## Maximum gap near the Fermi level and maximum atomic spin moment of point defects in crystals that contain oxygen

The table lists 19 point defects in crystals that contain oxygen with their maximum gap near the Fermi level and maximum atomic spin moment. Every value comes from my HSE06 calculations in VASP. Before these calculations I had relaxed the crystal structures with r2SCAN.

| crystal | crystal structure | defect | max. gap near the Fermi level (eV) | max. spin moment of an atom (μB) |
|---|---|---|---|---|
| MgSiO3 | Cmcm | In-doped, cell of 60 atoms | 6.1 | 0.1 |
| BaSi6N8O | Imm2 | Ga-doped, cell of 32 atoms | 4.7 | 0.2 |
| ZrGeO4 | I4_1/a | In-doped, cell of 24 atoms | 5.1 | 0.2 |
| Mg2SiO4 | P-3m1 | B-doped, cell of 42 atoms | 5.0 | 0.3 |
| LaOF | R-3m | Cu interstitial, cell of 25 atoms | 3.0 | 0.3 |
| MgMoO4 | P2/c | V-doped, cell of 24 atoms | 2.9 | 0.3 |
| In2Si2O7 | C2/m | Ge-doped, cell of 33 atoms | 2.6 | 0.4 |
| Al2SiO5 | P-1 | Al vacancy (site 3 of 4), cell of 31 atoms | 5.1 | 0.5 |
| Ba2CdWO6 | Fm-3m | Ba vacancy, cell of 29 atoms | 3.3 | 0.5 |
| MgZnO2 | P-6m2 | 25% N | 2.1 | 0.5 |
| LaY2Sc3O9 | Cm | Ca-doped, cell of 30 atoms | 3.6 | 0.6 |
| Zn2Co3O8 | P6_3mc | Mg-doped, cell of 26 atoms | 1.7 | 0.8 |
| LaAlO3 | R-3c | Ag-doped, cell of 40 atoms | 3.1 | 0.8 |
| BiVO4 | I4_1/a | Zr-doped, cell of 24 atoms | 2.6 | 0.9 |
| TiGeO4 | P-42_1m | Ge vacancy, cell of 23 atoms | 1.3 | 0.9 |
| WO3 | P4/nmm | 25% Fe | 0.5 | 1.9 |
| Ba2LaRuO6 | R-3 | N-doped, cell of 30 atoms | 1.7 | 2.2 |
| TiVO3 | R3c | O vacancy, cell of 39 atoms | 1.1 | 2.4 |
| MnNiHO3 | Cmc2_1 | Li interstitial, cell of 25 atoms | 1.4 | 4.4 |

Where the maximum atomic spin moment is larger, the maximum gap near the Fermi level is mostly smaller. The Al vacancy in Al2SiO5 and the Cu interstitial in LaOF don't fit the trend. Although the Al vacancy in Al2SiO5 has the larger maximum atomic spin moment (0.5 μB versus 0.3 μB), its maximum gap near the Fermi level is larger: 5.1 eV against 3.0 eV. Ca-doped LaY2Sc3O9 is another exception: its maximum atomic spin moment is larger than that of V-doped MgMoO4 (0.6 μB against 0.3 μB), yet its maximum gap near the Fermi level is larger (3.6 eV against 2.9 eV). Of all the crystals here, the Li interstitial in MnNiHO3 has the largest maximum atomic spin moment, 4.4 μB, and In-doped MgSiO3 the smallest maximum atomic spin moment, 0.1 μB.